Calculated density of states near the Fermi level and work function for films with (110) faces

We calculated density of states near the Fermi level and work function for 10 films with (110) faces. The runs used LDA in GPAW. Results are in the table. Structures were not relaxed in these runs. They had been relaxed earlier with PBEsol.

| crystal | crystal structure | film | DOS within 0.2 eV of the Fermi level (states/eV per atom) | work function (eV) |
|---|---|---|---|---|
| Fe(110) | bcc | 3.9 Å | 1.41 | 5.20 |
| In3W2(110) | – | 13 Å, W at the surface | 1.15 | 5.32 |
| ReWMo(110) | – | 9 Å, Re at the surface | 0.97 | 5.18 |
| NbWMo(110) | – | 9 Å, Nb at the surface | 0.79 | 4.84 |
| TiSiGe(110) | Fdd2 | 6.4 Å | 0.67 | 4.48 |
| HfRu(110) | – | 11 Å, Hf at the surface | 0.60 | 4.59 |
| Al3Rh(110) | P4/mmm | 8.0 Å | 0.54 | 4.73 |
| Ta3Al2In(110) | – | 12 Å, In at the surface | 0.52 | 4.31 |
| NbC(110) | zinc blende | 10.2 Å | 0.50 | 4.23 |
| AlGaPt2(110) | – | 9 Å, Ga at the surface | 0.44 | 4.97 |

The density of states near the Fermi level of Fe(110) is the highest in the set (1.41 states/eV per atom). The density of states near the Fermi level of AlGaPt2(110) is the lowest (0.44 states/eV per atom). Sorting by work function roughly sorts by density of states near the Fermi level too. A larger work function mostly means a higher density of states near the Fermi level. AlGaPt2(110) and TiSiGe(110) go against this. AlGaPt2(110) has the larger work function (4.97 eV against 4.48 eV), yet its density of states near the Fermi level is lower: 0.44 states/eV per atom against 0.67 states/eV per atom. Grouped by whether they contain aluminium: mean density of states near the Fermi level is 0.50 states/eV per atom for the 3 that do and 0.87 states/eV per atom for those that do not. Fe(110) and ReWMo(110) have nearly the same work function (5.20 eV and 5.18 eV). Their density of states near the Fermi level differs clearly: 1.41 states/eV per atom against 0.97 states/eV per atom.